Crystals that contain germanium: minimum direct gap, minimum optical phonon frequency and density

This table covers 11 crystals that contain germanium. It shows the minimum direct gap, minimum optical phonon frequency and density of each. The values were computed with GFN1-xTB, using tblite 0.8.0.

```
crystal     structure  minimum direct gap (eV)  min. optical phonon at Γ (cm⁻¹)  density (g/cm³)
Si2GeN4          Imma                      1.3                              108            4.654
Si5Ge3           Cmm2                      0.2                               73            3.260
ZrSi4GeN8          Pm                      1.8                               75            3.848
SiGe2            C2/m                      0.7                               72            4.078
TiSi4GeN8       F-43m                      1.6                              201            4.385
ZrSi4GeN8         I-4                      2.1                               82            4.106
Si6Ge7Sn           R3                      1.0                               67            3.992
SiGe             Pmna                      0.3                               65            3.627
Si3Ge            P3m1                      0.7                               77            2.887
HfSi5Ge2C4       Pmm2                      0.2                               56            4.697
Si3Ge2           C2/m                      0.5                               72            3.330
```

Crystals with a larger minimum direct gap mostly have a higher minimum optical phonon frequency as well. This is a tendency, not a strict rule. Si6Ge7Sn and Si5Ge3 go against this tendency. Si6Ge7Sn has the larger minimum direct gap, 1.0 eV against 0.2 eV. Yet its minimum optical phonon frequency is lower, 67 cm⁻¹ against 73 cm⁻¹.